Listed are 12 crystals that contain silicon with their longitudinal speed of sound, Debye temperature and elastic constant C13, as calculated with PET-MAD-S 1.6 in UPET.

| crystal | structure | longitudinal speed of sound (km/s) | elastic Debye temperature (K) | C13 (GPa) |
|---|---|---|---|---|
| SiSnPb | P3m1 | 3.30 | 179.5 | 35.04 |
| ZnAg2SiS4 | I-4 | 4.35 | 226.1 | 54.41 |
| ZnCu2SiS4 | I-4 | 5.54 | 363.5 | 67.16 |
| HfTa2SiC4 | P3m1 | 5.73 | 423.2 | 149.20 |
| Hf5SiN8 | R-3m | 5.86 | 443.8 | 127.32 |
| Si12Ge3Sn | R3m | 6.65 | 459.1 | 38.84 |
| TiVSi2 | R-3m | 7.00 | 506.1 | 106.41 |
| Si7PbC8 | P3m1 | 9.11 | 822.2 | 59.38 |
| Si7C3 | R3m | 9.13 | 739.4 | 98.98 |
| TiSi4C5 | I-4m2 | 10.40 | 897.6 | 136.08 |
| Si3N4 | P6_3/m | 11.18 | 940.7 | 109.40 |
| SiC | P3m1 | 11.54 | 1080.3 | 37.31 |

SiSnPb has the lowest Debye temperature (179.5 K), and SiC the highest (1080.3 K). Crystals with a higher longitudinal speed of sound generally have a higher Debye temperature. Si7C3 departs from this: its longitudinal speed of sound is higher than that of Si7PbC8 (9.13 km/s against 9.11 km/s), yet its Debye temperature is lower (739.4 K against 822.2 K). Crystals that contain carbon, 5 in number, average a Debye temperature of 792.5 K, the others 445.5 K.